**Calculated values of band gap and mean nearest-neighbour distance across crystals of space group P-6**

The table that follows reports the band gap and mean nearest-neighbour distance of 9 crystals of space group P-6, each calculated with LDA in CP2K.

| crystal | band gap (eV) | mean nearest-neighbour distance (Å) |
|---|---|---|
| Ca3Ag3Bi2P | 0.000 | 2.7975 |
| Ca3Ag3As2P | 0.000 | 2.7265 |
| Zr3Si3P8 | 0.000 | 2.3426 |
| Ni6Si2Ge | 0.000 | 2.2967 |
| V3Ga3P8 | 0.000 | 2.2864 |
| Si3Ge3N8 | 3.752 | 1.7502 |
| Si4SnC7 | 0.171 | 1.6751 |
| Si4GeC7 | 0.242 | 1.6576 |
| LaYH6O6 | 3.846 | 1.1880 |

There is a broad tendency for the mean nearest-neighbour distance to be smaller in crystals whose band gap is larger. An exception is Si3Ge3N8: its band gap is larger than that of Si4SnC7 (3.752 eV against 0.171 eV), yet its mean nearest-neighbour distance is larger (1.7502 Å against 1.6751 Å). The band gaps reported here come from LDA, which usually gives smaller values than measurement.